Listed: formation energy, density and volume per atom of 8 crystals of space group Pm, computed with r2SCAN in the unnamed code. The mean atomic mass is given by the chemical formula alone and was not calculated. These calculations do not establish that every crystal listed can be made. Some of them exist only on paper.

| crystal | formation energy (eV/atom) | density (g/cm³) | mean atomic mass (u) | volume per atom (Å³) |
|---|---|---|---|---|
| TaNbP2O10 | -2.25 | 4.8 | 35.41 | 12.322 |
| Co3Mo3Si2GeSn | -0.01 | 8.1 | 71.22 | 14.533 |
| Pd3PtSi4 | -0.56 | 8.8 | 78.34 | 14.852 |
| ZrNbW2Si4 | -0.34 | 9.0 | 83.02 | 15.258 |
| Zr2Hf4TiIrSi8 | -0.75 | 8.6 | 85.07 | 16.420 |
| AlGa | 0.09 | 4.8 | 48.35 | 16.569 |
| Al2AgAu | -0.21 | 8.7 | 89.70 | 17.026 |
| Al5GaIn2As5N3 | -0.51 | 4.8 | 53.18 | 18.480 |

A mean density of 8.6 g/cm³ is found for the 4 crystals that contain silicon, against 5.8 g/cm³ for the rest. A higher mean atomic mass mostly goes with a higher density here. Against this trend, the density of Zr2Hf4TiIrSi8 (8.6 g/cm³) is lower than that of Pd3PtSi4 (8.8 g/cm³), even though the mean atomic mass of Zr2Hf4TiIrSi8 (85.07 u) is higher than that of Pd3PtSi4 (78.34 u). One more exception concerns Al2AgAu and ZrNbW2Si4. The mean atomic mass is higher for Al2AgAu (89.70 u) than for ZrNbW2Si4 (83.02 u), while the density of Al2AgAu (8.7 g/cm³) is lower than that of ZrNbW2Si4 (9.0 g/cm³). Al2AgAu has the heavier atoms but is still less dense than ZrNbW2Si4. Its atoms take up more room (17.026 Å³ against 15.258 Å³ per atom), and density is mean atomic mass over volume per atom. That explains the difference.